# Crystals that contain calcium: calculated elastic constant C44, Poisson's ratio and mean nearest-neighbour distance

The table below collects the calculated elastic constant C44, Poisson's ratio and mean nearest-neighbour distance of 6 crystals that contain calcium, obtained with PW91 in SIESTA. As for the mean atomic mass, it follows from the formula and involves no calculation.

```
crystal    structure  C44 (GPa)  Poisson's ratio  mean nearest-neighbour distance (Å)  mean atomic mass (u)
KCaI3         P4/mbm       6.76           0.2988                                 3.25                 91.98
Ca3GeAs        Pm-3m      12.60           0.2563                                 2.97                 53.56
Ca3GeP         Pm-3m      15.91           0.2405                                 2.91                 44.77
Ca3GeN         Pm-3m      43.55           0.2196                                 2.61                 41.37
CaGa2Se4         I-4      15.85           0.2908                                 2.53                 70.77
BaCaTi2O6       P4mm      10.81           0.3371                                 2.04                 36.91
```

As a rule, the Poisson's ratio tends to be lower where the elastic constant C44 is higher. An exception appears with CaGa2Se4 and Ca3GeAs. Although CaGa2Se4 has the higher elastic constant C44 (15.85 GPa against 12.60 GPa), its Poisson's ratio of 0.2908 is higher than the 0.2563 of Ca3GeAs. The elastic constant C44 ranges from 6.76 GPa for KCaI3 to 43.55 GPa for Ca3GeN. Splitting the table, the 3 crystals that contain germanium average 24.02 GPa in elastic constant C44, and the rest 11.14 GPa. Going down the group in the series Ca3GeN 43.55 GPa, Ca3GeP 15.91 GPa, Ca3GeAs 12.60 GPa, the elastic constant C44 decreases throughout.